This table shows the change in volume per atom, maximum gap near the Fermi level and distance to the site's neighbours of 8 selenium-doped crystals. None of the values is measured: all were calculated in the unnamed code with r2SCAN.

| crystal | crystal structure | defect | change in volume (%) | max. gap near the Fermi level (eV) | mean distance to neighbours (Å) |
|---|---|---|---|---|---|
| Bi2SiO5 | Cmc2_1 | Se-doped, cell of 32 atoms | 6.797 | 2.81 | 2.1917 |
| SiO2 | P4_2/mnm | Se-doped, cell of 24 atoms | 5.965 | 3.35 | 1.9615 |
| Sr2Hf3O8 | C2/m | Se-doped, cell of 26 atoms | 3.817 | 3.97 | 2.6294 |
| ZnS | zinc blende | Se-doped, cell of 54 atoms | 1.359 | 1.51 | 2.6298 |
| Rb3Cr2Cl9 | P6_3/mmc | Se-doped, cell of 28 atoms | 1.044 | 1.27 | 2.4525 |
| SiB3 | Imma | Se-doped, cell of 64 atoms | 0.941 | 1.20 | 2.0719 |
| CdHgS2 | Pna2_1 | Se-doped, cell of 32 atoms | 0.809 | 0.68 | 2.6501 |
| NbAu3Te4 | P-43m | Se-doped, cell of 32 atoms | -0.627 | 1.15 | 2.5953 |

The maximum gap near the Fermi level of Se-doped Sr2Hf3O8, 3.97 eV, is the largest in the table, while that of Se-doped CdHgS2, 0.68 eV, is the smallest. Crystals with a larger change in volume per atom tend to have a larger maximum gap near the Fermi level as well.

We should not read too much into this tendency. For Se-doped Bi2SiO5 the change in volume per atom is 6.797 % and for Se-doped Sr2Hf3O8 it is 3.817 %, so Se-doped Bi2SiO5 has the larger change in volume per atom. Its maximum gap near the Fermi level, however, is smaller, at 2.81 eV against 3.97 eV. The mean maximum gap near the Fermi level is 3.38 eV for the 3 crystals that contain oxygen, and 1.16 eV for those that do not.